## Crystals that contain aluminium compared by density, density of states near the Fermi level and volume per atom

Below are 10 crystals that contain aluminium. For each, density, density of states near the Fermi level and volume per atom were computed with PBE in the unnamed code.

| crystal | density (g/cm³) | DOS within 0.2 eV of the Fermi level (states/eV per atom) | volume per atom (Å³) |
|---|---|---|---|
| AlIr (P3m1) | 12.44 | 0.518 | 14.6 |
| AlCu2Au (Heusler) | 10.28 | 0.267 | 14.2 |
| Al2CuIr (Cmme) | 9.43 | 0.083 | 13.6 |
| Al3Pt2 (P6_3/mmc) | 8.98 | 0.440 | 17.4 |
| Al2RhRu (Heusler) | 7.95 | 0.292 | 13.5 |
| Al2CuMo2 (I4mm) | 7.01 | 0.660 | 14.7 |
| Zr2Al (I4/mcm) | 5.51 | 1.141 | 21.0 |
| YTiAl2O6 (P4/mmm) | 4.81 | 0.231 | 9.9 |
| TiAl (P4/nmm) | 3.76 | 0.964 | 16.5 |
| Al6Co (C2/m) | 3.52 | 0.439 | 14.9 |

Crystals with a higher density of states near the Fermi level tend to have a larger volume per atom. AlIr breaks the tendency. With 0.518 states/eV per atom, its density of states near the Fermi level is higher than the 0.439 states/eV per atom of Al6Co. Its volume per atom of 14.6 Å³ is smaller than the 14.9 Å³ of Al6Co. The density of states near the Fermi level of Zr2Al is the highest here, at 1.141 states/eV per atom. That of Al2CuIr is the lowest, at 0.083 states/eV per atom.